## Density of states near the Fermi level, surface energy and work function of films that contain ruthenium, computed values

The density of states near the Fermi level, surface energy and work function of the 9 films that contain ruthenium in the following table are calculated values, obtained with PBE as implemented in GPAW.

```
crystal,crystal structure,film,DOS within 0.2 eV of the Fermi level (states/eV per atom),surface energy (J/m²),work function (eV)
RuMo(11-20),WC type,4.2 Å,1.38,2.6,4.05
ScRu(110),CsCl type,18.2 Å,1.00,1.8,4.08
HfRu(110),CsCl type,13.8 Å,0.55,2.3,4.28
Al4CuRu(11-20),R-3m,6.2 Å,0.65,1.3,4.33
AlRu(110),CsCl type,17.0 Å,0.90,2.3,4.70
Co2RhRu(110),P4/mmm,7.4 Å,1.69,2.5,4.83
RuSi(110),CsCl type,12.5 Å,0.31,1.6,4.90
CoIrRu2(100),I4/mmm,5.6 Å,1.78,2.9,4.98
VRuO4(010),Cmmm,10.0 Å,0.75,0.8,6.18
```

There is a general tendency for the surface energy to be higher in crystals whose density of states near the Fermi level is higher. The tendency does not hold for every pair. VRuO4(010) has the higher density of states near the Fermi level (0.75 states/eV per atom against 0.55 states/eV per atom for HfRu(110)), yet its surface energy of 0.8 J/m² is lower than that of HfRu(110), at 2.3 J/m².